# A table of films with (110) faces with their density of states near the Fermi level and work function

Let us work through a set of 14 films with (110) faces. Their density of states near the Fermi level and work function were calculated with GPAW at the PBE level and are listed below. The structures used here were relaxed beforehand with PBEsol.

```
crystal         crystal structure                     film  DOS within 0.2 eV of the Fermi level (states/eV per atom)  work function (eV)
PbBi(110)                       –  12 Å, Pb at the surface                                                       0.60                 3.6
TaC(110)                        –   8 Å, Ta at the surface                                                       0.43                 4.0
ZrSi2(110)                   Cmcm                   10.7 Å                                                       0.35                 3.1
TiVC2(110)                 P4/mmm                    4.2 Å                                                       0.43                 3.8
Al4Cu3Sn2(110)                  –  12 Å, Sn at the surface                                                       0.32                 4.2
Cu(110)                       fcc                    8.8 Å                                                       0.28                 4.3
CoCuAg2(110)                 P4mm                    3.8 Å                                                       0.59                 4.5
FeCo3(110)                   Pmmm                    8.0 Å                                                       1.06                 3.9
MoB4(110)                    Immm                    5.1 Å                                                       0.39                 4.9
MnRh(110)                       –   8 Å, Mn at the surface                                                       1.02                 4.6
LiMg2Pt(110)              Heusler                    4.5 Å                                                       0.55                 3.5
TiWSi4(110)                  F222                    4.0 Å                                                       0.58                 4.2
Li2AlAg(110)                F-43m                   11.0 Å                                                       0.39                 3.8
MgZrGaRu(110)               F-43m                    4.5 Å                                                       1.28                 3.6
```

There is no obvious tendency linking density of states near the Fermi level and work function among these crystals. If we sort by density of states near the Fermi level, MgZrGaRu(110) comes out on top with 1.28 states/eV per atom and Cu(110) ends up last with 0.28 states/eV per atom. A useful pair to look at is PbBi(110) and CoCuAg2(110). With a density of states near the Fermi level of 0.60 states/eV per atom and 0.59 states/eV per atom they are close, yet the work function is 3.6 eV for PbBi(110) and 4.5 eV for CoCuAg2(110).